## Point defects in crystals that contain indium: calculated change in volume per atom and distance to the site's neighbours

For 10 point defects in crystals that contain indium, the change in volume per atom and distance to the site's neighbours were obtained from PBEsol calculations in VASP 6.6.1 and are collected in the following table.

```
crystal     crystal structure                      defect  change in volume (%)  mean distance to neighbours (Å)
Ga5InN6                    R3  Si-doped, cell of 24 atoms                  -0.5                            1.778
Ga5In3N8                 P3m1  Al-doped, cell of 48 atoms                  -0.3                            1.934
AlGaIn2As4               P3m1  Si-doped, cell of 32 atoms                  -0.1                            2.459
InAgSe2                  R-3m  Sn-doped, cell of 28 atoms                   0.4                            2.826
Al3In2As5                Imm2  Se-doped, cell of 30 atoms                   0.8                            2.645
AlGa2In3P6               P3m1  Cd-doped, cell of 36 atoms                   0.9                            2.535
GaIn7Sb7As                 Cm  Te-doped, cell of 32 atoms                   1.0                            2.926
In2Si2O7                 C2/m  Ge-doped, cell of 33 atoms                   1.3                            1.744
GaInAsN                  P3m1  Pb-doped, cell of 36 atoms                   1.5                            2.483
Sc2AlInN4              I4/mmm   S-doped, cell of 32 atoms                   3.7                            2.409
```

No clear relation between the change in volume per atom and the distance to the site's neighbours is apparent in this table. When the crystals are grouped, the 6 that contain gallium show a mean change in volume per atom of 0.4 %, while the remainder show 1.6 %.